Band gaps across crystals of space group C2/m

This page collects 12 crystals of space group C2/m together with their band gaps, which we calculated with WC using SIESTA 5.4.2. Before these calculations, all structures were relaxed with PBEsol. While the other values are calculated, the mean atomic mass is read off from the composition given by the formula.

```
crystal     band gap (eV)  mean atomic mass (u)
Au4Mo                0.00                 176.8
Nb5Se2S2             0.00                  76.3
CdSbS2Br             1.55                  75.6
SrCaNi4As4           0.00                  66.2
Ti3Co4Ag             0.00                  60.9
InCu3Rh2O6           0.77                  50.6
HfTi3O8              1.91                  37.5
CrWB8                0.00                  32.2
MgGeO3               2.35                  29.0
AlGaO3               3.09                  28.9
ZnSiO3               2.93                  28.3
Mg5Zn2O7             3.04                  26.0
```

Sorting the table by mean atomic mass shows the band gap mostly falling, so crystals with a higher mean atomic mass usually have a smaller band gap. One exception to this is CdSbS2Br, which has a higher mean atomic mass than CrWB8 (75.6 u against 32.2 u), yet its band gap of 1.55 eV is larger than the 0.00 eV of CrWB8.

Splitting the table helps here: the 6 crystals that contain oxygen reach a mean band gap of 2.35 eV, and the remaining ones 0.26 eV. Nb5Se2S2 and CdSbS2Br have nearly the same mean atomic mass, 76.3 u and 75.6 u, yet their band gap differs clearly, at 0.00 eV and 1.55 eV.